Calculated volume per atom and density of crystals of space group I4/mcm that contain silicon

The following 9 crystals of space group I4/mcm that contain silicon were calculated with LDA in CP2K, and the table gives their volume per atom and density. Mean atomic masses follow from the formula of each crystal and are not results of the calculations.

| crystal | volume per atom (Å³) | mean atomic mass (u) | density (g/cm³) |
|---|---|---|---|
| V5SiB2 | 10.65 | 38 | 5.93 |
| NiSi2 | 11.88 | 38 | 5.35 |
| MnSi2 | 11.96 | 37 | 5.14 |
| Mo5SiB2 | 12.19 | 66 | 9.01 |
| TiV4Si3 | 12.70 | 42 | 5.49 |
| Ti5SiB2 | 12.74 | 36 | 4.71 |
| Zr2Si | 18.41 | 70 | 6.33 |
| Ca5Si3 | 25.54 | 36 | 2.31 |
| La5Si3 | 26.54 | 97 | 6.09 |

In this table the volume per atom is largest for La5Si3 and smallest for V5SiB2, with values of 26.54 Å³ and 10.65 Å³. Within this set, the mean atomic mass does not follow the volume per atom in any evident way. A mean volume per atom of 11.86 Å³ is found for the 3 crystals that contain boron, and one of 17.84 Å³ for the rest.